Computed elastic constant C44, transverse speed of sound and elastic constant C33 across crystals that contain indium

Below are 15 crystals that contain indium with their elastic constant C44, transverse speed of sound and elastic constant C33, each calculated in MACE 0.3.16 using MACE-MPA-0.

```
crystal     structure  C44 (GPa)  transverse speed of sound (km/s)  C33 (GPa)
GaIn3As2N2       P3m1      26.81                               2.3      134.8
Eu2Al3In         R-3m      46.40                               2.7       98.7
Sc2InCo        P4/mmm      51.57                               2.5       98.1
GaIn5As5P        P3m1      19.53                               2.1      100.3
La2ScInO6          R3      54.84                               3.0       89.2
Al3InAs2N2       P3m1      30.09                               2.6      165.5
InNiSn         I4/mmm      13.21                               1.7      152.2
In3As2P          P3m1      19.78                               2.1      102.2
ScIn3O6         P-3m1      61.11                               2.9      197.3
Na2GaInS4         I-4      20.62                               2.0       30.1
SrMnIn2        I4/mmm      23.86                               1.7       30.1
AlInO3            R3c      84.40                               3.9      231.5
Mg4InSb          R-3m      14.68                               2.0       58.5
AlIn3O6            R3      71.91                               3.4      234.3
GaIn3Cd2O8       R-3m      41.81                               2.7      207.0
```

The 5 crystals that contain oxygen have a mean transverse speed of sound of 3.2 km/s, the rest 2.2 km/s. Across the table, elastic constants C44 and transverse speeds of sound mostly rise together. Exceptions exist, among them SrMnIn2 and GaIn5As5P. The elastic constant C44 of SrMnIn2 is higher (23.86 GPa versus 19.53 GPa), while its transverse speed of sound is lower (1.7 km/s versus 2.1 km/s).